## Computed density and mean nearest-neighbour distance for crystals that contain gallium

Calculated with PBEsol in VASP, the density and mean nearest-neighbour distance of 11 crystals that contain gallium are summarized in the following table. From the formula alone, the mean atomic mass is fixed, so it is not a computed result.

```
crystal      structure  density (g/cm³)  mean nearest-neighbour distance (Å)  mean atomic mass (u)
AlGaIr2         P4/mmm           14.699                                2.605                 120.3
AlGa2InSb3P         Pm            5.041                                2.539                  84.7
Ga3B2Sb5           R3m            5.788                                2.436                  84.0
Ga4Sb2AsP           Cm            5.278                                2.460                  78.5
Ga2InSbN2         P3m1            6.677                                2.119                  67.3
Al2Ga3Sb3N2         Cm            5.516                                2.163                  65.6
Ga2Ni2N         P4/mmm            7.377                                2.092                  54.2
Al2GaAs2P           P1            3.834                                2.407                  50.8
Al2GaAs2P         Imm2            3.836                                2.397                  50.8
VGaO3              R3c            5.671                                1.930                  33.7
TiGaO3             R-3            5.435                                1.942                  33.1
```

Across the table, mean nearest-neighbour distance and mean atomic mass broadly rise together. Exceptions do occur. Al2GaAs2P (P1) has a larger mean nearest-neighbour distance than Ga2InSbN2 (2.407 Å against 2.119 Å), yet its mean atomic mass is lower (50.8 u against 67.3 u).